For 15 crystals of space group Pm, we calculated mean nearest-neighbour distances with PBE as implemented in VASP, and the results are collected below. The mean atomic mass column is not a result of the calculations but follows from the formula.

| crystal | mean atomic mass (u) | mean nearest-neighbour distance (Å) |
|---|---|---|
| Hg3PbTe2Se2 | 153 | 2.78 |
| Zn3Ga2Pt3 | 115 | 2.61 |
| HfTi3Si3Ge | 60 | 2.54 |
| SiGe5Sn2 | 79 | 2.53 |
| GaIn3AsP3 | 73 | 2.50 |
| Pd4SiGe3 | 84 | 2.50 |
| Al4Sb2AsP | 57 | 2.49 |
| Pt7IrSi6Ge2 | 117 | 2.44 |
| Co2Ni2SiGe3 | 60 | 2.33 |
| YScInN3 | 48 | 2.32 |
| Zr2HfTiO8 | 45 | 2.06 |
| ScGa3In4N8 | 52 | 2.04 |
| Fe2CoNiB4 | 34 | 1.96 |
| Ge5SnN8 | 42 | 1.87 |
| Si2GePbO8 | 39 | 1.86 |

If you compare crystals two at a time, the one with the higher mean atomic mass mostly also has the larger mean nearest-neighbour distance. The tendency does not hold for Pt7IrSi6Ge2 and HfTi3Si3Ge. The mean atomic mass is 117 u for Pt7IrSi6Ge2 and 60 u for HfTi3Si3Ge, while the mean nearest-neighbour distance is 2.44 Å and 2.54 Å respectively, so the mean nearest-neighbour distance of Pt7IrSi6Ge2 is smaller. For the mean nearest-neighbour distance, the extremes are Hg3PbTe2Se2 (2.78 Å) and Si2GePbO8 (1.86 Å).